**Calculated density of states near the Fermi level, Poisson's ratio and volume per atom: crystals of four elements**

Calculations with r2SCAN in VASP gave density of states near the Fermi level, Poisson's ratio and volume per atom for 8 crystals of four elements. The table collects the results.

```
crystal     structure  DOS within 0.2 eV of the Fermi level (states/eV per atom)  Poisson's ratio  volume per atom (Å³)
AlIn3Sb3N        P3m1                                                      0.142            0.368                  28.5
BaNb2PbO6       Fm-3m                                                      0.327            0.341                  13.6
Ti6AlSnC2       Fm-3m                                                      0.691            0.300                  14.8
CuSnPF         P4/mmm                                                      0.129            0.275                  17.2
ZrMoCN         P4/mmm                                                      0.449            0.253                  11.3
Ba2TiNbO6       Fm-3m                                                      0.227            0.251                  13.5
ZrTaCN         P4/mmm                                                      0.314            0.236                  11.7
Al4Co2RhRu     I4/mmm                                                      0.243            0.232                  12.3
```

Where the Poisson's ratio is higher, the volume per atom is usually larger too. One exception is BaNb2PbO6. Its Poisson's ratio of 0.341 exceeds the 0.275 of CuSnPF. Its volume per atom, 13.6 Å³, is nevertheless smaller than the 17.2 Å³ of CuSnPF.